For 9 crystals of three elements, the table gives the mean nearest-neighbour distance and transverse speed of sound as calculated with PET-MAD-S 1.6+D3(BJ) in UPET.

```
crystal            mean nearest-neighbour distance (Å)  transverse speed of sound (km/s)
Ga2InSb3 (Imm2)                                  2.667                             2.134
Al7Sb4P3 (R3m)                                   2.480                             3.023
LiBiF4 (R-3m)                                    2.191                             1.803
TaAgO3 (Fd-3m)                                   2.102                             2.798
ZnCd2Te3 (Cmc2_1)                                2.693                             1.618
Si3Ge3N8 (C2)                                    1.753                             5.273
Al3AsP2 (Cm)                                     2.376                             3.995
RbK5F6 (C2/m)                                    2.627                             2.660
ScInN2 (R3m)                                     2.113                             3.027
```

Transverse speed of sound and mean nearest-neighbour distance mostly run opposite: a higher transverse speed of sound usually comes with a smaller mean nearest-neighbour distance. Al3AsP2 and TaAgO3 are an exception. With 3.995 km/s against 2.798 km/s, Al3AsP2 has the higher transverse speed of sound, yet its mean nearest-neighbour distance of 2.376 Å is larger than the 2.102 Å of TaAgO3. The mean nearest-neighbour distance ranges from 1.753 Å for Si3Ge3N8 to 2.693 Å for ZnCd2Te3.